# Comparing crystals of space group Pm by mean nearest-neighbour distance, density and formation energy

Here are 12 crystals of space group Pm, each with its mean nearest-neighbour distance, density and formation energy as calculated using PBE+D3(BJ) in VASP 6.6.1.

| crystal | mean nearest-neighbour distance (Å) | density (g/cm³) | formation energy (eV/atom) |
|---|---|---|---|
| Ti2V2SeS7 | 2.386 | 3.9 | −1.0687 |
| Mo4SeS7 | 2.408 | 5.4 | −0.9647 |
| YTaSe6 | 2.597 | 6.8 | −0.8753 |
| ZrTaW2Se5S3 | 2.495 | 7.7 | −0.8455 |
| Hf2Sn2TeSe4S3 | 2.615 | 6.3 | −0.8420 |
| Bi3SbS4Br4 | 2.743 | 6.2 | −0.7058 |
| TaW3Se6S2 | 2.503 | 9.0 | −0.6930 |
| Ta2W2TeSe7 | 2.567 | 9.2 | −0.6059 |
| VW3Te2Se6 | 2.547 | 8.9 | −0.4513 |
| In8Te2Se5S | 2.668 | 5.4 | −0.4220 |
| WSnSeS3 | 2.464 | 6.3 | −0.3648 |
| Sn4Te3SeS4 | 2.602 | 5.4 | −0.1966 |

Ta2W2TeSe7 has the highest density in the table, 9.2 g/cm³, and Ti2V2SeS7 the lowest density, 3.9 g/cm³. Knowing the formation energy of a crystal in this table tells one little about its density. Bi3SbS4Br4 and TaW3Se6S2 have almost the same formation energy, −0.7058 eV/atom and −0.6930 eV/atom, yet their density differs clearly: 6.2 g/cm³ against 9.0 g/cm³. The 5 crystals that contain tungsten have a mean density of 8.2 g/cm³, against 5.6 g/cm³ for the rest.